Crystals that contain niobium and their shear modulus, Poisson's ratio, density of states near the Fermi level and maximum zone-centre phonon frequency without LO shift

We calculated the shear modulus, Poisson's ratio, density of states near the Fermi level and maximum zone-centre phonon frequency without LO shift of 13 crystals that contain niobium with PBE. The runs were done in VASP. The table shows the results. These calculations do not show whether all of these crystals can be made. Some exist only on paper.

\begin{tabular}{lrrrrr}
\hline
crystal & structure & shear modulus (GPa) & Poisson's ratio & DOS within 0.2 eV of the Fermi level (states/eV per atom) & max. phonon at Γ, no LO shift (cm⁻¹) \\
\hline
NbVC2 & P4/mmm & 204.39 & 0.22 & 0.5 & 653 \\
Nb2MoCN2 & P-6m2 & 192.44 & 0.24 & 0.3 & 672 \\
Ta2NbCN2 & Amm2 & 167.42 & 0.26 & 0.2 & 746 \\
Nb4CN3 & Pm-3m & 151.78 & 0.29 & 0.5 & 552 \\
ZrNbN2 & P4/mmm & 141.74 & 0.28 & 0.5 & 507 \\
NbAlC2 & R-3m & 128.30 & 0.27 & 0.2 & 713 \\
NbW2 & I4/mmm & 114.28 & 0.31 & 0.4 & 245 \\
TaNbAsP & P3m1 & 112.37 & 0.24 & 0.2 & 360 \\
NbWMo2 & Heusler & 111.07 & 0.31 & 0.5 & 243 \\
Ti2NbPt & Heusler & 66.16 & 0.33 & 1.0 & 240 \\
TiNbMo2 & C2/m & 55.43 & 0.37 & 1.1 & 253 \\
Nb2CO & P3m1 & 43.68 & 0.39 & 0.3 & 655 \\
NbNiSi & P4\_2/mmc & 39.02 & 0.39 & 1.0 & 314 \\
\hline
\end{tabular}

Crystals with a higher shear modulus mostly have a lower Poisson's ratio. Nb4CN3 is an exception. Its shear modulus is higher than that of TaNbAsP (151.78 GPa against 112.37 GPa). But its Poisson's ratio is higher: 0.29 against 0.24.